**Table of minimum direct gaps for crystals that contain nitrogen**

For 9 crystals that contain nitrogen, the minimum direct gaps were calculated with LAK using VASP, and the results are collected below. Crystal structures were taken from earlier r2SCAN relaxations. The mean atomic mass is not a calculated result but follows from the chemical formula.

```
crystal          minimum direct gap (eV)  mean atomic mass (u)
Y3Si6N11 (P4bm)                      3.7                  29.5
GaAlN2 (R3m)                         3.6                  31.2
HfZnAl2N4 (Pm)                       3.3                  44.2
ZrZnAl2N4 (Pm)                       3.3                  33.3
InAlN2 (Pna2_1)                      2.4                  42.5
Al4As2PN (I-4)                       1.7                  37.8
YScN2 (C2/m)                         1.2                  40.5
ScAlN2 (P4/nmm)                      0.9                  25.0
MnNF (Pmn2_1)                        0.7                  29.3
```

Y3Si6N11 has the largest minimum direct gap (3.7 eV) and MnNF the smallest minimum direct gap (0.7 eV). No clear trend connects minimum direct gap with mean atomic mass in this set.